Lattice parameter a, band gap and formation energy of crystals of space group P-43m that contain carbon

Below are lattice parameter a, band gap and formation energy for 8 crystals of space group P-43m that contain carbon. The values were computed with LAK, using VASP. Mean atomic mass: from the formula, not from the calculations.

<table>
<tr><th>crystal</th><th>a (Å)</th><th>band gap (eV)</th><th>formation energy (eV/atom)</th><th>mean atomic mass (u)</th></tr>
<tr><td>SiSn3C4</td><td>4.91</td><td>2.2</td><td>0.56</td><td>54.03</td></tr>
<tr><td>Sn3C5</td><td>4.74</td><td>0.0</td><td>1.23</td><td>52.02</td></tr>
<tr><td>Si3SnC4</td><td>4.55</td><td>2.4</td><td>0.08</td><td>31.38</td></tr>
<tr><td>Ge3C5</td><td>4.39</td><td>1.4</td><td>0.73</td><td>34.74</td></tr>
<tr><td>Si3C5</td><td>4.20</td><td>2.1</td><td>0.15</td><td>18.04</td></tr>
<tr><td>SnC7</td><td>4.05</td><td>1.8</td><td>1.41</td><td>25.35</td></tr>
<tr><td>GeC7</td><td>3.89</td><td>3.0</td><td>0.77</td><td>19.59</td></tr>
<tr><td>SiC7</td><td>3.81</td><td>3.4</td><td>0.43</td><td>14.02</td></tr>
</table>

In most cases, the higher the mean atomic mass, the larger the lattice parameter a. Compare Ge3C5 and Si3SnC4: mean atomic mass 34.74 u against 31.38 u, lattice parameter a 4.39 Å against 4.55 Å. Here the higher mean atomic mass comes with a lattice parameter a that is smaller.

The largest lattice parameter a belongs to SiSn3C4, at 4.91 Å. The smallest belongs to SiC7, at 3.81 Å. The mean lattice parameter a is 4.56 Å among the 4 crystals that contain tin and 4.07 Å among the others. Lattice parameter a increases at every step down the group in the series SiC7 3.81 Å, GeC7 3.89 Å, SnC7 4.05 Å.